### A worked example: mean nearest-neighbour distance and work function in films with (100) faces that contain molybdenum

Each row of the table is one of 16 films with (100) faces that contain molybdenum, and the columns give the mean nearest-neighbour distance and work function. These values were obtained by calculation with PBE in VASP.

| crystal | crystal structure | film | mean nearest-neighbour distance (Å) | work function (eV) |
|---|---|---|---|---|
| CrMoO4(100) | Cmmm | 13.0 Å | 1.891 | 5.7 |
| PtMo(100) | Pmma | 6.8 Å | 2.706 | 5.1 |
| VNi4Mo(100) | C2/m | 6.3 Å | 2.502 | 4.9 |
| IrMo(100) | Pmma | 8.9 Å | 2.628 | 4.8 |
| MoO2(100) | P4_2/mnm | 7.0 Å | 1.944 | 4.7 |
| NbMoAs4(100) | C2/m | 16.8 Å | 2.714 | 4.7 |
| TiCo2MoSi2(100) | Pmn2_1 | 7.2 Å | 2.330 | 4.5 |
| TiTaMo2Si4(100) | – | 8 Å, Ta at the surface | 2.444 | 4.5 |
| WMoN2(100) | Imm2 | 5.7 Å | 2.093 | 4.4 |
| Mo3B2(100) | P4/mbm | 9.0 Å | 2.124 | 4.4 |
| W3Mo2(100) | C2/m | 19.5 Å | 2.677 | 4.3 |
| Nb2Mo3(100) | – | 13 Å, Mo at the surface | 2.652 | 4.0 |
| TaMoN(100) | P4/nmm | 7.7 Å | 2.117 | 4.0 |
| Nb5Re2Mo3(100) | – | 8 Å, Re at the surface | 2.664 | 3.9 |
| ZrTiMo2Si4(100) | – | 8 Å, Zr at the surface | 2.467 | 3.8 |
| NbMo(100) | Cmmm | 11.3 Å | 2.713 | 3.7 |

The mean nearest-neighbour distance and the work function do not follow each other in any clear way across these crystals.